# Maximum gap near the Fermi level, defect formation energy and maximum shift of a host atom of point defects in crystals that contain lutetium

We ran PBEsol calculations in the unnamed plane-wave code for 14 point defects in crystals that contain lutetium and report their maximum gap near the Fermi level, defect formation energy and maximum shift of a host atom in the following table.

| crystal | crystal structure | defect | max. gap near the Fermi level (eV) | defect formation energy (eV) | max. shift of a host atom (Å) |
|---|---|---|---|---|---|
| LuAsO4 | I4_1/amd | Lu vacancy, cell of 47 atoms | 3.7 | 16.0 | 0.186 |
| LuInAsCl | – | Cl vacancy, sheet, cell of 35 atoms | 0.9 | 4.3 | 0.023 |
| Lu2Si2O7 | P4_12_12 | O vacancy (site 2 of 4), cell of 43 atoms | 2.9 | 6.1 | 0.238 |
| Lu2NbVO8 | I-4 | Li interstitial, cell of 25 atoms | 2.8 | -0.3 | 0.170 |
| LaLuY2O6 | Pm | Y vacancy (4-fold site), cell of 29 atoms | 3.5 | 12.1 | 1.144 |
| LuV4AgO12 | P-1 | V interstitial, cell of 37 atoms | 1.0 | -0.2 | 1.716 |
| LuTlSe2 | R-3m | Se vacancy, cell of 27 atoms | 0.5 | 3.6 | 0.399 |
| Lu3GaO6 | R-3 | O vacancy (site 1 of 2), cell of 39 atoms | 2.7 | 5.8 | 0.597 |
| La2LuScO6 | Pm | O vacancy (site 4 of 6), cell of 29 atoms | 2.6 | 6.2 | 0.181 |
| LuScSi2O7 | C2 | O vacancy (site 2 of 4), cell of 32 atoms | 2.9 | 6.1 | 0.199 |
| LuGaO3 | Cm | Lu vacancy (6-fold site), cell of 29 atoms | 2.4 | 10.9 | 0.369 |
| La2LuYO6 | Pm | O vacancy (next to 1 La, 2 Lu and 1 Y), cell of 29 atoms | 3.1 | 6.5 | 0.096 |
| LuYSi2O7 | C2 | Si vacancy, cell of 32 atoms | 3.9 | 16.0 | 0.640 |
| SrLu2O4 | Cmcm | Lu-on-Sr antisite, cell of 28 atoms | 2.7 | 0.5 | 0.254 |

Of all entries, the Si vacancy in LuYSi2O7 has the largest maximum gap near the Fermi level (3.9 eV), while the Se vacancy in LuTlSe2 has the smallest (0.5 eV). The maximum gap near the Fermi level and the defect formation energy broadly follow each other in this table: where one is larger, the other is mostly higher. An example that does not fit is the Li interstitial in Lu2NbVO8, whose maximum gap near the Fermi level (2.8 eV) is larger than that of the Cl vacancy in LuInAsCl (0.9 eV), although its defect formation energy (-0.3 eV) is lower than that of the Cl vacancy in LuInAsCl (4.3 eV). Averaged over the 3 crystals that contain yttrium, the maximum gap near the Fermi level is 3.5 eV. For the rest it is 2.3 eV.